Films with (100) faces: minimum direct gap, mean nearest-neighbour distance and surface energy

We tabulate the minimum direct gap, mean nearest-neighbour distance and surface energy for 7 films with (100) faces. Every entry was calculated. The method is HSE06, and the program is the unnamed code.

| crystal | crystal structure | film | minimum direct gap (eV) | mean nearest-neighbour distance (Å) | surface energy (J/m²) |
|---|---|---|---|---|---|
| MgSn2Pb2Se5(100) | Imm2 | 8.3 Å | 1.6 | 2.7136 | 0.2 |
| MgAg2GeTe4(100) | I-42m | 9.5 Å | 1.0 | 2.6307 | 0.5 |
| LaZnPO(100) | P4/nmm | 6.0 Å | 1.5 | 2.3218 | 1.0 |
| BeAg2SnS4(100) | I-4 | 5.6 Å | 3.0 | 2.2027 | 0.6 |
| Ba2ZrO4(100) | I4/mmm | 4.2 Å | 3.9 | 2.1808 | 0.7 |
| InAg2BS4(100) | I-4 | 5.5 Å | 2.1 | 2.1214 | 0.4 |
| TeO2(100) | P2_12_12_1 | 8.6 Å | 3.8 | 1.8583 | 0.5 |

- Ba2ZrO4(100) has the largest minimum direct gap in the table, at 3.9 eV. MgAg2GeTe4(100) has the smallest, at 1.0 eV.
- The minimum direct gap mostly falls as the mean nearest-neighbour distance grows. A few crystals may break this pattern.
- Compare MgSn2Pb2Se5(100) with MgAg2GeTe4(100). The mean nearest-neighbour distance is larger for MgSn2Pb2Se5(100), at 2.7136 Å against 2.6307 Å. The minimum direct gap of MgSn2Pb2Se5(100), 1.6 eV, is nevertheless larger than that of MgAg2GeTe4(100), 1.0 eV.